Below are the density of states near the Fermi level and defect formation energy of 8 carbon interstitials in crystals that contain molybdenum. Every value was computed with PBEsol using GPAW.

```
crystal,crystal structure,defect,DOS within 0.4 eV of the Fermi level (states/eV per atom),defect formation energy (eV)
HfMo2,cubic Laves,"C interstitial, cell of 25 atoms",0.622,1.36
Ti3Al8Mo,Amm2,"C interstitial, cell of 37 atoms",0.552,0.24
MoSiC2,P6_3mc,"C interstitial, cell of 33 atoms",0.410,2.31
TaNbMoP3,P3m1,"C interstitial, +1% biaxial strain in the (0001) plane, cell of 25 atoms",0.403,3.38
MoN,P6_3/mmc,"C interstitial, cell of 33 atoms",0.374,3.64
La2TiMoN4,P-6m2,"C interstitial, cell of 33 atoms",0.287,3.20
Zn7Mo,Fm-3m,"C interstitial, cell of 33 atoms",0.254,1.80
MoSi2,I4/mmm,"C interstitial, cell of 28 atoms",0.179,4.31
```

The density of states near the Fermi level is highest for the C interstitial in HfMo2 and lowest for the C interstitial in MoSi2, at 0.622 states/eV per atom and 0.179 states/eV per atom respectively. There is a general tendency here: where the density of states near the Fermi level is higher, the defect formation energy is usually lower. This does not hold for the C interstitial in TaNbMoP3 and the C interstitial in Zn7Mo. The density of states near the Fermi level of the C interstitial in TaNbMoP3 is higher (0.403 states/eV per atom against 0.254 states/eV per atom), but its defect formation energy of 3.38 eV is higher than the 1.80 eV of the C interstitial in Zn7Mo. The defects carry no charge, and atoms are exchanged with the pure elements when computing their energies.